This data set lists the density of states near the Fermi level, surface energy and net spin moment per atom of 10 films that contain cobalt, all calculated with PBE in the unnamed code.

| crystal | crystal structure | film | DOS within 0.2 eV of the Fermi level (states/eV per atom) | surface energy (J/m²) | net moment per atom (μB) |
|---|---|---|---|---|---|
| GaCoAgO3(100) | Pmn2_1 | 8.0 Å | 0.31 | 0.277 | 0.50 |
| Al6CoIr5(010) | Cmmm | 12.7 Å | 0.33 | 1.794 | 0.02 |
| CoCu(11-20) | WC type | 8.7 Å | 1.00 | 1.938 | 0.84 |
| Al2CoRh(110) | P4/mmm | 10.4 Å | 0.46 | 1.954 | 0.07 |
| Co2Cu(100) | I4/mmm | 3.8 Å | 1.18 | 2.129 | 1.25 |
| Co4NiRh2(100) | Imm2 | 5.2 Å | 1.29 | 2.248 | 1.39 |
| FeCo(11-20) | R-3m | 8.9 Å | 1.19 | 2.383 | 2.20 |
| Ti2MnCo(110) | P4/mmm | 6.3 Å | 1.07 | 2.434 | 0.31 |
| FeCo3B2(110) | Fmm2 | 3.6 Å | 0.77 | 2.480 | 1.04 |
| Fe2Co5(100) | C2/m | 3.9 Å | 1.48 | 2.667 | 2.11 |

Of all entries, Fe2Co5(100) has the highest surface energy, at 2.667 J/m², while GaCoAgO3(100) has the lowest surface energy, at 0.277 J/m². A higher density of states near the Fermi level mostly goes together with a higher surface energy in this set, with some exceptions. An example that runs the other way is Co2Cu(100), whose density of states near the Fermi level of 1.18 states/eV per atom is higher than the 0.77 states/eV per atom of FeCo3B2(110), while its surface energy, 2.129 J/m², is lower than the 2.480 J/m² found for FeCo3B2(110). For the 3 crystals that contain iron, the mean surface energy comes to 2.510 J/m², against 1.825 J/m² for the other entries.